For 13 crystals of space group R-3, the shear modulus and elastic constant C44 were calculated with PET-OMat-S using UPET. The values are given below. Unlike the other columns, the mean atomic mass is taken from the formula rather than from the calculations.

| crystal | shear modulus (GPa) | mean atomic mass (u) | C44 (GPa) |
|---|---|---|---|
| MnWF6 | 14.2 | 44 | 20.9 |
| NiWF6 | 20.4 | 45 | 32.6 |
| ScAlCl6 | 24.4 | 36 | 32.5 |
| NiPtF6 | 27.2 | 46 | 42.8 |
| FeCu5Sn6 | 29.3 | 90 | 41.6 |
| FeAgC2O6 | 31.1 | 28 | 17.4 |
| TiTa6 | 32.6 | 162 | 29.3 |
| ZnSnO3 | 35.1 | 46 | 19.3 |
| TiFeBi2O6 | 41.8 | 62 | 47.0 |
| MgRuO3 | 49.6 | 35 | 76.7 |
| La2MnCoO6 | 61.0 | 49 | 59.4 |
| Mn3RuSe8 | 119.0 | 75 | 136.7 |
| W3MoO12 | 123.1 | 52 | 204.9 |

Of all entries, W3MoO12 has the highest shear modulus, at 123.1 GPa, while MnWF6 has the lowest shear modulus, at 14.2 GPa. A higher shear modulus mostly goes together with a higher elastic constant C44 in this table. An exception is found for FeAgC2O6 and NiWF6: FeAgC2O6 has the higher shear modulus of the two (31.1 GPa against 20.4 GPa), yet its elastic constant C44 is lower (17.4 GPa against 32.6 GPa). The same is seen when ZnSnO3 is compared with NiPtF6. Although the shear modulus of ZnSnO3 is higher (35.1 GPa vs. 27.2 GPa), the elastic constant C44 of ZnSnO3 is lower, at 19.3 GPa compared with 42.8 GPa for NiPtF6. Averaged over the 3 crystals that contain fluorine, the shear modulus comes to 20.6 GPa, while the other crystals give a mean of 54.7 GPa.